This table gives calculated band gaps for 20 crystals that contain nitrogen. The method is PBEsol, and the program is Quantum ESPRESSO. The geometries are those obtained by relaxing each crystal with PBE+D3(BJ). Unlike the other columns, the mean atomic mass comes from the chemical formula, not from the calculations.

| crystal | structure | band gap (eV) | mean atomic mass (u) |
|---|---|---|---|
| TaBrN | P3m1 | 0.00 | 91.6 |
| Ta2PIN2 | Pc | 0.00 | 91.3 |
| Ta2PBrN2 | Pc | 0.00 | 83.5 |
| AsPI4N2 | Cm | 1.17 | 80.2 |
| HfNCl | R-3m | 2.18 | 76.0 |
| Ta2PN2F | Pc | 0.00 | 73.3 |
| NbBrN | P3m1 | 0.00 | 62.3 |
| AlGaSbN | R3m | 0.00 | 58.1 |
| ZrNCl | R-3m | 1.72 | 46.9 |
| AsPN2Cl4 | Cm | 2.80 | 34.5 |
| B3SbN4 | Pmm2 | 0.00 | 26.3 |
| B5SbN6 | R32 | 0.00 | 21.7 |
| AlB2PN2 | Cm | 0.54 | 17.9 |
| AlBN2 | P3m1 | 1.62 | 16.5 |
| Al3B5N8 | Imm2 | 1.57 | 15.4 |
| ScAlB10N12 | Imm2 | 2.88 | 14.5 |
| AlB3N4 | Pmm2 | 2.39 | 14.4 |
| AlB5N6 | R32 | 3.75 | 13.8 |
| AlB5N6 | P-62m | 3.76 | 13.8 |
| AlB7N8 | Imm2 | 2.77 | 13.4 |

Among the 4 crystals that contain tantalum, the mean band gap is 0.00 eV. The other crystals give a mean of 1.70 eV. As a rule, though not without exceptions, a larger band gap goes with a lower mean atomic mass in this table. The tendency does not hold for HfNCl and B5SbN6. The band gap of HfNCl is larger (2.18 eV against 0.00 eV), but its mean atomic mass is higher (76.0 u against 21.7 u).